Calculations with GLLB-SC in GPAW 26.7.0 supply the effective electron mass and band gap of the 11 crystals of two elements shown below. These calculations start from structures that had been relaxed with PBEsol.

| crystal | structure | electron mass (mₑ) | band gap (eV) |
|---|---|---|---|
| HgP2 | P4_32_12 | 0.214 | 2.020 |
| K3Sb | P6_3/mmc | 0.254 | 2.426 |
| P3N5 | Imm2 | 1.014 | 4.892 |
| CO2 | I-42d | 1.071 | 11.833 |
| K3Bi | Fm-3m | 0.161 | 1.941 |
| CdTe | zinc blende | 0.086 | 1.457 |
| TeSe5 | C2 | 0.098 | 0.627 |
| CdS | zinc blende | 0.171 | 2.359 |
| HfO2 | Pca2_1 | 2.256 | 7.511 |
| Ga2O3 | R-3c | 0.272 | 4.872 |
| GeO2 | Ima2 | 0.576 | 6.675 |

As a rule, the effective electron mass and the band gap rise together in this table, although individual crystals may depart from this. The tendency does not hold for HgP2 and CdS. With an effective electron mass of 0.214 mₑ, HgP2 lies above CdS at 0.171 mₑ, yet the band gap of HgP2 is smaller, with 2.020 eV against 2.359 eV.